For 12 crystals of two elements, the table gives the band gaps that the unnamed code yields at the PBE0 level. A relaxation with PBEsol precedes these calculations and fixes the structures. The formula alone fixes the mean atomic mass, so the calculations do not affect it.

| crystal | structure | band gap (eV) | mean atomic mass (u) |
|---|---|---|---|
| MgF2 | fluorite | 9.5 | 20.8 |
| SiO2 | P2_13 | 8.2 | 20.0 |
| SiO2 | P6_222 | 8.2 | 20.0 |
| Sc2O3 | Ia-3 | 6.5 | 27.6 |
| TiO2 | Pbcn | 5.0 | 26.6 |
| ZnS | P6_3mc | 4.2 | 48.7 |
| SnO2 | rutile | 3.5 | 50.2 |
| WO3 | P4/ncc | 3.0 | 58.0 |
| AlP | zinc blende | 3.0 | 29.0 |
| ZnS | NiAs type | 2.1 | 48.7 |
| WS3 | P4/ncc | 2.1 | 70.0 |
| Si2Sn | I4_1/amd | 1.3 | 58.3 |

At 9.5 eV, the band gap of MgF2 exceeds that of every other crystal here, and at 1.3 eV, the band gap of Si2Sn falls below all the rest. Crystals with a higher mean atomic mass mostly have a smaller band gap.

An exception is WO3, whose mean atomic mass of 58.0 u is higher than that of ZnS (NiAs type) (48.7 u), while its band gap, 3.0 eV, is larger than that of ZnS (NiAs type), 2.1 eV. Splitting the table, we find a mean band gap of 2.8 eV for the 3 crystals that contain sulfur and of 5.4 eV for all others.